## Results for crystals that contain copper: elastic constant C13, volume per atom, elastic constant C33 and longitudinal speed of sound

Listed here are the elastic constant C13, volume per atom, elastic constant C33 and longitudinal speed of sound of 14 crystals that contain copper. Each value was computed with MEAM in LAMMPS.

```
crystal	structure	C13 (GPa)	volume per atom (Å³)	C33 (GPa)	longitudinal speed of sound (km/s)
CoCu	NiAs type	147.9	11.606	286	5.7
CoCu	R-3m	147.2	11.608	287	5.7
CoCu	WC type	146.6	11.612	288	5.7
Co2Cu	I4/mmm	144.2	11.431	263	5.6
Cu3Pt2	R-3m	143.1	13.436	236	4.3
Co2Cu	P-3m1	137.4	11.391	284	5.7
Co2Cu	CdI2 type	137.4	11.391	284	5.7
CoCu2	I4/mmm	136.5	11.683	216	5.2
Co5Cu	P-6m2	130.8	11.222	309	5.8
CoCu	P4/nmm	129.2	11.587	223	5.1
CoCu	P-3m1	119.8	11.479	271	5.5
Cu4Pt	R-3m	118.5	12.748	219	4.5
CuAg	R-3m	111.2	14.707	237	4.5
NiCu4	R-3m	89.0	11.610	272	5.1
```

Where the volume per atom is larger, the longitudinal speed of sound is mostly lower. CoCu (WC type) and CoCu (P4/nmm) go against this. The volume per atom of CoCu (WC type) is larger, 11.612 Å³ against 11.587 Å³. Yet its longitudinal speed of sound is higher, 5.7 km/s against 5.1 km/s. CoCu (NiAs type) against Co2Cu (I4/mmm) is a further exception. For CoCu (NiAs type) the volume per atom is 11.606 Å³, for Co2Cu (I4/mmm) it is 11.431 Å³, so CoCu (NiAs type) has the larger volume per atom. The longitudinal speed of sound of CoCu (NiAs type) is 5.7 km/s, which is higher than 5.6 km/s. Of these crystals, 10 contain cobalt. Their mean volume per atom is 11.501 Å³, against 13.125 Å³ for the others.